Crystals of space group R-3m that contain oxygen: density, volume per atom and band gap

The workflow computed density, volume per atom and band gap for 17 crystals of space group R-3m that contain oxygen. It used PBE as the method and VASP as the program. The results are collected in the following table. Mean atomic masses are taken from the chemical formulas. They are not outputs of the calculations.

```
crystal     density (g/cm³)  volume per atom (Å³)  mean atomic mass (u)  band gap (eV)
Mg4Cu3O7                4.9                  9.59                  28.6           0.00
Cr3Co2O5                5.9                  9.95                  35.4           0.00
Mg2Zn3O5                5.4                  9.96                  32.5           1.64
Zn2Al3GaO8              4.8                 10.03                  29.2           3.39
HfNbO4                  8.7                 10.67                  55.9           0.00
HfSnO4                  9.0                 11.14                  60.2           2.07
CrPdO2                  6.8                 11.56                  47.6           0.00
ZnCdO2                  7.3                 11.88                  52.4           0.00
CaNi4O8                 4.2                 12.24                  31.0           0.00
FeAg2O2                 8.1                 12.46                  60.7           0.00
Li7AuO4                 3.3                 12.86                  25.8           2.59
Ba3Cr2O8                5.1                 16.06                  49.5           0.00
InCu3O2                 5.6                 16.65                  56.2           0.00
Ba3W2O8                 6.5                 17.75                  69.8           0.00
Cs2CdSe2O6              4.8                 19.79                  57.5           3.44
BaSrO2                  5.4                 19.82                  64.2           2.59
Rb2O                    3.0                 34.55                  62.3           0.21
```

In this table, a larger volume per atom tends to go with a higher mean atomic mass. The tendency has exceptions. Li7AuO4 and HfNbO4 are an example of an exception. Although the volume per atom of Li7AuO4 is larger, at 12.86 Å³ against 10.67 Å³, its mean atomic mass is lower, at 25.8 u against 55.9 u. The comparison of Ba3Cr2O8 with HfSnO4 gives another exception. Ba3Cr2O8 reaches the larger volume per atom of the two, with 16.06 Å³ for Ba3Cr2O8 and 11.14 Å³ for HfSnO4. For mean atomic mass, the value of Ba3Cr2O8 is lower, with 49.5 u for Ba3Cr2O8 and 60.2 u for HfSnO4. CaNi4O8 and FeAg2O2 have nearly the same volume per atom, 12.24 Å³ and 12.46 Å³. Their mean atomic mass differs clearly, with 31.0 u for CaNi4O8 and 60.7 u for FeAg2O2.